### Data set: density of states near the Fermi level and Fermi velocity of crystals that contain titanium

This data set lists the density of states near the Fermi level and Fermi velocity of 7 crystals that contain titanium. All values were calculated with PW91 in Quantum ESPRESSO. The crystal structures had been relaxed beforehand with PBEsol, not with the method used for these calculations.

| crystal | DOS within 0.2 eV of the Fermi level (states/eV per atom) | mean Fermi velocity (×10⁵ m/s) |
|---|---|---|
| TiAlCoCu (P4mm) | 0.70 | 3.0 |
| Ti2Cd (I4/mmm) | 0.64 | 2.9 |
| TiCd (P4/nmm) | 0.62 | 3.6 |
| Ti2SeS (P-6m2) | 0.54 | 2.5 |
| Ti2SiGe (C2/m) | 0.53 | 3.4 |
| TiAl2 (I4/mmm) | 0.52 | 4.6 |
| TiN (rock salt) | 0.41 | 7.2 |

On the whole, density of states near the Fermi level and Fermi velocity move in opposite directions: where the density of states near the Fermi level is higher, the Fermi velocity tends to be lower. The trend does not hold for TiAlCoCu and Ti2SeS. Although TiAlCoCu has the higher density of states near the Fermi level of the two (0.70 states/eV per atom versus 0.54 states/eV per atom), its Fermi velocity of 3.0 ×10⁵ m/s is higher than that of Ti2SeS (2.5 ×10⁵ m/s). Across the set, density of states near the Fermi level ranges from 0.41 states/eV per atom for TiN to 0.70 states/eV per atom for TiAlCoCu.